Here are shear modulus and lattice parameter a for 6 crystals of space group P4/m. None of these are measured. They were calculated with MACE-MPA-0+D3(BJ) in MACE 0.3.16.

```
crystal    shear modulus (GPa)   a (Å)
Sr2ZrTiO6                   99  5.6403
Sr2ZrHfO6                   95  5.7711
Sr2HfPbO6                   77  5.8210
Na2TaNbO6                  104  5.5085
Sr2ZrSnO6                   86  5.7457
Sr2HfSnO6                   93  5.7180
```

Sr2HfPbO6 has the largest lattice parameter a, at 5.8210 Å. Na2TaNbO6 has the smallest, at 5.5085 Å. Crystals with a larger lattice parameter a mostly have a lower shear modulus. Compare Sr2ZrHfO6 with Sr2ZrSnO6. Sr2ZrHfO6 has the larger lattice parameter a: 5.7711 Å against 5.7457 Å. Its shear modulus is higher, though: 95 GPa against 86 GPa.

These calculations do not show whether all of these crystals can be made. Some exist only on paper.